**Results for crystals that contain antimony, density, mean nearest-neighbour distance and formation energy**

Calculated here with MACE-MPA-0+D3(BJ) in MACE: density, mean nearest-neighbour distance and formation energy of 15 crystals that contain antimony, one row per crystal. The column for mean atomic mass is fixed by each formula and was not calculated.

| crystal | mean atomic mass (u) | density (g/cm³) | mean nearest-neighbour distance (Å) | formation energy (eV/atom) |
|---|---|---|---|---|
| AuSbO4 (C2/c) | 63.8 | 6.3 | 1.99 | -0.8645 |
| CaSb2O6 (P-31m) | 42.2 | 5.2 | 2.05 | -2.1717 |
| Lu2InSbO6 (R3) | 68.3 | 8.3 | 2.17 | -2.7040 |
| Ba2GdSbO6 (Fm-3m) | 65.0 | 7.0 | 2.23 | -2.9125 |
| Cs2BiSbO4 (C2) | 82.6 | 5.8 | 2.29 | -1.6275 |
| Ga3SbAsP (Cm) | 72.8 | 5.1 | 2.43 | -0.2583 |
| Ga2SbP (Pmc2_1) | 73.0 | 5.0 | 2.44 | -0.2384 |
| In5SbAs2P2 (R3m) | 90.8 | 5.3 | 2.61 | -0.1277 |
| Al4GaSb5 (Imm2) | 78.6 | 4.5 | 2.66 | -0.0925 |
| AlIn2Sb3 (Cc) | 103.7 | 5.3 | 2.71 | -0.0588 |
| TaNb3Sb4 (Cm) | 118.3 | 9.4 | 2.78 | -0.1278 |
| Sb4Te3S3 (Cm) | 96.6 | 5.8 | 2.80 | -0.2089 |
| Bi4Sb2Se3 (P-3m1) | 146.3 | 8.2 | 2.97 | -0.1960 |
| InBi2SbTe6 (Pm) | 142.0 | 7.3 | 3.02 | -0.2225 |
| LiInBi7SbTe14 (Pm) | 145.5 | 7.5 | 3.04 | -0.2952 |

Set side by side, mean atomic mass and mean nearest-neighbour distance mostly move in the same direction, a higher mean atomic mass going with a larger mean nearest-neighbour distance. An exception is Cs2BiSbO4 against Ga2SbP. Its mean atomic mass is higher (82.6 u against 73.0 u), yet its mean nearest-neighbour distance is smaller (2.29 Å against 2.44 Å).